### Crystals of space group P3m1 compared by volumes per atom

In this section we look at 11 crystals of space group P3m1, whose volumes per atom were calculated with PBE+D3(BJ) in the unnamed code and are given in the table below. The mean atomic mass in the table is not a result of the calculations but follows directly from the formula.

```
crystal	volume per atom (Å³)	mean atomic mass (u)
ZrBiSe3	27.2	107.4
CaPt4S8	22.2	82.8
CdS	27.8	72.2
Zr2BAs3	18.4	69.7
MoS2	17.4	53.4
BaAlSiH	20.4	48.4
ZrF2	16.0	43.1
ZnGaSiH	15.3	41.0
Li2SnF3	11.7	31.6
KBF3	14.9	21.4
C3N	8.3	12.5
```

The volume per atom is largest for CdS, where it reaches 27.8 Å³, and smallest for C3N, where it comes to 8.3 Å³. The table suggests that the mean atomic mass generally follows the volume per atom: crystals whose volume per atom is larger mostly have a mean atomic mass that is higher too. The tendency does not hold for CdS and ZrBiSe3. With a larger volume per atom (27.8 Å³ against 27.2 Å³), CdS still has a lower mean atomic mass (72.2 u against 107.4 u). For the 3 crystals that contain sulfur, the mean volume per atom is 22.5 Å³, and for all the others it is 16.5 Å³.